Here we report calculated minimum direct gap, electron affinity and ionisation energy for 7 films with (001) faces. All values come from HSE06@PBE calculations run in GPAW 26.7.0. All structures were taken from an earlier relaxation with PBE.

```
crystal       crystal structure    film  minimum direct gap (eV)  electron affinity (eV)  ionisation energy (eV)
SiO2(001)              P4_32_12   5.3 Å                     5.24                    4.12                     9.4
CaMoO4(001)              I4_1/a  11.6 Å                     5.15                    3.54                     8.7
WPbO4(001)               I4_1/a   6.1 Å                     4.98                    3.35                     8.3
MgS(001)              rock salt  15.7 Å                     4.12                    2.33                     6.2
Mg2ZnO3(001)               Immm   4.5 Å                     2.02                    3.28                     5.3
CsBSe3(001)              P2_1/c  12.2 Å                     2.56                    2.58                     5.1
SrO(001)              rock salt   7.8 Å                     3.73                    1.12                     4.9
```

Of all the entries, SiO2(001) reaches the largest minimum direct gap (5.24 eV), while Mg2ZnO3(001) has the smallest minimum direct gap (2.02 eV). The minimum direct gap and the ionisation energy largely go together in this set: a larger minimum direct gap usually comes with a higher ionisation energy. The trend does not hold for SrO(001) and Mg2ZnO3(001). Although the minimum direct gap of SrO(001) is larger (3.73 eV versus 2.02 eV), its ionisation energy (4.9 eV) is lower than that of Mg2ZnO3(001) (5.3 eV).